These are my rev-vdW-DF2 results from CP2K 2026.2 for 11 crystals of space group R-3m, listing the mean nearest-neighbour distance and Fermi velocity of each.

```
crystal  mean nearest-neighbour distance (Å)  mean Fermi velocity (×10⁵ m/s)
TaNbC2                                2.2268                           7.291
Ti2PN                                 2.2286                           2.855
ZrTaC2                                2.2589                           7.370
Ga2PN                                 2.3174                           8.443
PtGe                                  2.4019                           2.928
Ca2N                                  2.4314                           4.621
Sn2PN                                 2.6068                           8.439
Sr2N                                  2.6150                           4.661
Zr2Si                                 2.6251                           2.802
Ba2N                                  2.7846                           2.954
AuPd                                  2.8391                           4.981
```

Ga2PN has the highest Fermi velocity in the table at 8.443 ×10⁵ m/s, and Zr2Si has the lowest Fermi velocity at 2.802 ×10⁵ m/s. I can't see any clear relation between the Fermi velocity and the mean nearest-neighbour distance in this table. Replacing one element by the next one down its group (Ca2N 4.621 ×10⁵ m/s, Sr2N 4.661 ×10⁵ m/s, Ba2N 2.954 ×10⁵ m/s) doesn't shift the Fermi velocity the same way every time.